Using PBEsol in FLEUR, we computed the surface energy, density of states near the Fermi level and maximum atomic spin moment of 9 films that contain nickel. The table summarizes what came out.

```
crystal       crystal structure    film  surface energy (J/m²)  DOS within 0.2 eV of the Fermi level (states/eV per atom)  max. spin moment of an atom (μB)
CoNi(110)                P4/mmm  10.3 Å                  2.820                                                      1.260                               1.9
AlNi3(111)           Cu3Au type   8.1 Å                  2.207                                                      1.034                               0.3
ZnFeNi2(110)               Pmmm   8.1 Å                  1.981                                                      0.715                               2.8
CoNi4(001)                 C2/m  15.7 Å                  2.772                                                      1.428                               1.7
MnNi3(111)           Cu3Au type   6.1 Å                  2.462                                                      1.348                               3.4
Fe2NiPt(110)               Pmmm   8.5 Å                  2.238                                                      0.868                               2.9
FeNiPd(010)                Imm2   8.8 Å                  2.479                                                      1.059                               3.0
FeNi2(001)                 P2/m  18.1 Å                  2.506                                                      0.985                               2.8
CoNi2(0001)               P-3m1  12.0 Å                  2.231                                                      1.278                               1.8
```

The density of states near the Fermi level and the maximum atomic spin moment of these crystals do not follow each other in any clear way. For the 4 crystals that contain iron, the mean maximum atomic spin moment comes to 2.9 μB. For all others it comes to 1.8 μB.